**Properties of silicon vacancies in crystals that contain oxygen: maximum gap near the Fermi level and maximum atomic spin moment**

Calculated values of maximum gap near the Fermi level and maximum atomic spin moment are given below for 7 silicon vacancies in crystals that contain oxygen. All calculations were performed with PBE in VASP.

| crystal | crystal structure | defect | max. gap near the Fermi level (eV) | max. spin moment of an atom (μB) |
|---|---|---|---|---|
| Hf2SiSnO8 | I-4m2 | Si vacancy, cell of 47 atoms | 2.1 | 0.6 |
| RbAlSiO4 | P6_3 | Si vacancy, cell of 41 atoms | 3.8 | 0.7 |
| SnSiO4 | P-42_1m | Si vacancy, cell of 23 atoms | 1.9 | 0.5 |
| SiO2 | Imma | Si vacancy, cell of 35 atoms | 4.1 | 0.7 |
| HfSi3O8 | P2 | Si vacancy (site 3 of 3), cell of 23 atoms | 4.4 | 0.4 |
| HfSi2SnO8 | I-4m2 | Si vacancy (site 2 of 2), cell of 35 atoms | 1.7 | 0.7 |
| TaInSi2O8 | I-4m2 | Si vacancy (site 2 of 2), cell of 35 atoms | 3.2 | 0.6 |

Across the table, the maximum atomic spin moment shows no clear dependence on the maximum gap near the Fermi level. The 3 crystals that contain tin have a mean maximum gap near the Fermi level of 1.9 eV, against 3.9 eV for the remaining crystals. The maximum gap near the Fermi level is largest for the Si vacancy in HfSi3O8 and smallest for the Si vacancy in HfSi2SnO8, with values of 4.4 eV and 1.7 eV respectively.